## Computed net spin moment per atom, volume per atom and density of states near the Fermi level of crystals that contain oxygen

We compute the net spin moment per atom, volume per atom and density of states near the Fermi level of 10 crystals that contain oxygen with PBEsol, using Quantum ESPRESSO, and collect the results in the table.

```
crystal    structure  net moment per atom (μB)  volume per atom (Å³)  DOS within 0.2 eV of the Fermi level (states/eV per atom)
Ba2MgReO6      Fm-3m                      0.07                12.989                                                        0.5
ZrTi2PbO6     P4/mmm                      0.12                11.503                                                        0.5
TiVO4          I-4m2                      0.16                10.932                                                        0.5
Ca2ScRuO6      Fm-3m                      0.22                12.093                                                        0.3
BaRu2PbO6      I-42m                      0.33                12.413                                                        0.5
Sr2FeRuO6     P4/mmm                      0.47                11.544                                                        0.4
LiCoO2        P4/mmm                      0.57                 7.808                                                        0.7
SrZrFe2O6        R32                      0.60                10.610                                                        0.4
ScMnO3      P6_3/mmc                      0.75                10.883                                                        0.1
CdCoO2        P4/mmm                      0.75                11.313                                                        1.1
```

CdCoO2 shows the highest density of states near the Fermi level in the table (1.1 states/eV per atom), while ScMnO3 shows the lowest (0.1 states/eV per atom). In this table, the net spin moment per atom and the density of states near the Fermi level show no clear relation.